# Minimum optical phonon frequency, shear modulus, Poisson's ratio and formation energy in a set of crystals of space group Pm

For 12 crystals of space group Pm, the minimum optical phonon frequency, shear modulus, Poisson's ratio and formation energy were calculated with MACE-MPA-0, using MACE, and are listed in the table.

| crystal | min. optical phonon at Γ (cm⁻¹) | shear modulus (GPa) | Poisson's ratio | formation energy (eV/atom) |
|---|---|---|---|---|
| TiTaTe2Se2 | 65.2 | 14.05 | 0.209 | -0.78 |
| TiSi2SnO8 | 118.1 | 132.57 | 0.252 | -2.54 |
| MnCo2NiB4 | 162.1 | 124.29 | 0.277 | -0.34 |
| HfNb3Si3Ge | 85.8 | 86.56 | 0.295 | -0.57 |
| Ni3PdSi4 | 117.2 | 69.69 | 0.308 | -0.50 |
| TiTa2NbV2C4 | 113.8 | 109.99 | 0.310 | -0.57 |
| Mg3Zn5Se8 | 50.4 | 21.15 | 0.320 | -0.91 |
| NiPt3Si2Ge2 | 49.5 | 56.97 | 0.340 | -0.53 |
| ZnCd2HgSe4 | 23.3 | 15.09 | 0.343 | -0.54 |
| Ni4SiSn3 | 83.0 | 33.59 | 0.346 | -0.23 |
| NiAu2PdSi4 | 29.6 | 32.86 | 0.375 | -0.18 |
| Zn3Ag3GeSn | 35.0 | 7.21 | 0.438 | 0.07 |

As a rule, the formation energy is higher where the Poisson's ratio is higher, though the trend is not strict. One exception is Mg3Zn5Se8. Its Poisson's ratio of 0.320 is higher than the 0.277 of MnCo2NiB4, but its formation energy, -0.91 eV/atom, is lower than that of MnCo2NiB4, -0.34 eV/atom. The highest formation energy in the table belongs to Zn3Ag3GeSn, at 0.07 eV/atom, and the lowest to TiSi2SnO8, at -2.54 eV/atom. On average, the formation energy is -1.30 eV/atom for the 3 crystals that contain titanium, and -0.41 eV/atom for the rest.